The following values of band gaps were obtained from HSE06 calculations in VASP 6.6.1 for 13 crystals that contain arsenic. Before these calculations, the structures were relaxed with r2SCAN. The mean atomic masses are obtained from the formulas, not from the calculations.

| crystal | structure | mean atomic mass (u) | band gap (eV) |
|---|---|---|---|
| In4Sb3As | P-43m | 112 | 0.187 |
| In4SbAs3 | P-43m | 101 | 0.197 |
| Al2In4Sb3As3 | C2 | 92 | 0.855 |
| In8As5P3 | P2 | 87 | 0.733 |
| ScPdAs | half-Heusler | 75 | 0.778 |
| Al5InSb4As2 | P3m1 | 74 | 1.026 |
| Ag6AsPS6 | R3 | 68 | 2.001 |
| Sc5GaAs6 | P4/mmm | 62 | 0.000 |
| Al2Ga5As4P3 | R3m | 57 | 1.975 |
| AlGa2AsP2 | I-4m2 | 51 | 2.138 |
| Al4SbAs2N | Pmm2 | 49 | 0.376 |
| Al2BAs3 | P3m1 | 48 | 1.208 |
| Al4As3N | Pm-3m | 43 | 0.000 |

Among the crystals listed, 4 contain phosphorus. Their mean band gap is 1.712 eV, compared with 0.514 eV for the rest. Knowing the band gap of a crystal in this table gives no clear indication of its mean atomic mass.